### Mean nearest-neighbour distance, formation energy and density of crystals of space group Pm, calculated values

For 8 crystals of space group Pm, the mean nearest-neighbour distance, formation energy and density listed here were obtained from calculations with r2SCAN, carried out in the unnamed code.

| crystal | mean nearest-neighbour distance (Å) | formation energy (eV/atom) | density (g/cm³) |
|---|---|---|---|
| Hf3W3Mo2N8 | 2.190 | -0.93 | 13.499 |
| PdIr3Si2Ge2 | 2.428 | -0.55 | 12.197 |
| HfTiIr2Si4 | 2.415 | -0.51 | 10.203 |
| Ni6Pt2Si7Ge | 2.305 | -0.49 | 8.141 |
| ZrTi3Al3Ga | 2.802 | -0.46 | 4.787 |
| ZrTiMo2Si8 | 2.495 | -0.34 | 5.181 |
| GaB3Sb2AsP | 2.150 | 0.17 | 5.390 |
| Si3Sn2C3 | 1.933 | 0.72 | 4.367 |

The density ranges from 4.367 g/cm³ for Si3Sn2C3 to 13.499 g/cm³ for Hf3W3Mo2N8. Taken as a whole, the table shows a lower formation energy for crystals whose density is higher. Compare GaB3Sb2AsP and ZrTi3Al3Ga: the density is higher for GaB3Sb2AsP (5.390 g/cm³ against 4.787 g/cm³), whereas the formation energy of GaB3Sb2AsP is higher (0.17 eV/atom against -0.46 eV/atom). This does not follow the tendency.